The following table gives the longitudinal speed of sound, shear modulus and Debye temperature of 17 crystals of space group C2 that contain phosphorus, as calculated with MACE-MPA-0 in MACE.

```
crystal        longitudinal speed of sound (km/s)  shear modulus (GPa)  elastic Debye temperature (K)
TaNb3P4                                      6.81                  116                         511.63
Ta3NbP4                                      6.12                  127                         468.08
Al3As2PO12                                   4.72                   28                         416.28
FeCuP2O7                                     5.79                   30                         413.02
Zn3Si2GeP6                                   6.11                   38                         400.33
Zn3SiGe2P6                                   5.70                   35                         372.13
Mg2SiSnP4                                    6.30                   27                         363.09
MgCdSi2As2P2                                 5.46                   27                         317.04
Al8Sb4As3P                                   5.19                   30                         315.76
Mg2Ge2AsP3                                   5.51                   23                         312.02
Al2GaIn3As4P2                                4.79                   28                         283.67
Mg2Ge2As3P                                   4.80                   21                         269.14
AuBiP2O7                                     3.84                   20                         251.26
AlCuSb2P2                                    3.70                   21                         240.37
AlAgAs2P2                                    3.71                   16                         226.89
Mg2Ge2Sb3P                                   3.86                   13                         192.25
Cd2Ge2Sb3P                                   3.25                   13                         166.44
```

The highest Debye temperature in the table was found for TaNb3P4 (511.63 K), the lowest for Cd2Ge2Sb3P (166.44 K). In most cases, a higher Debye temperature was accompanied by a higher shear modulus.

A comparison of Al3As2PO12 and Zn3SiGe2P6 gave a contrary result: Al3As2PO12 had a higher Debye temperature (416.28 K, against 372.13 K for Zn3SiGe2P6), but its shear modulus was lower (28 GPa, against 35 GPa). Separating the 4 crystals that contain antimony from the others gave a mean Debye temperature of 228.70 K for the former and 354.20 K for the latter.